For 9 crystals of space group R-3m, I ran LDA (VWN) calculations in FLEUR and collected the minimum direct gaps in the table below. The crystal structures were relaxed with PBEsol beforehand, and these calculations use those geometries. The mean atomic mass follows from the formula alone and was not computed.

```
crystal   mean atomic mass (u)  minimum direct gap (eV)
ZrTiO4                      34                     1.79
NaSbN2                      43                     1.94
Sc3InN4                     38                     1.55
AlCuO2                      31                     2.57
InTlS2                      96                     0.92
Zr3Ge3N8                    43                     1.42
ZrRuN2                      55                     0.70
GaP                         50                     1.09
CuRhO2                      50                     0.98
```

ZrRuN2 sits at the low end with a minimum direct gap of 0.70 eV, and AlCuO2 at the high end with 2.57 eV. There is a tendency for the minimum direct gap to be smaller where the mean atomic mass is higher. NaSbN2 has a higher mean atomic mass than Sc3InN4 (43 u vs. 38 u), yet the minimum direct gap of NaSbN2 is larger: 1.94 eV vs. 1.55 eV.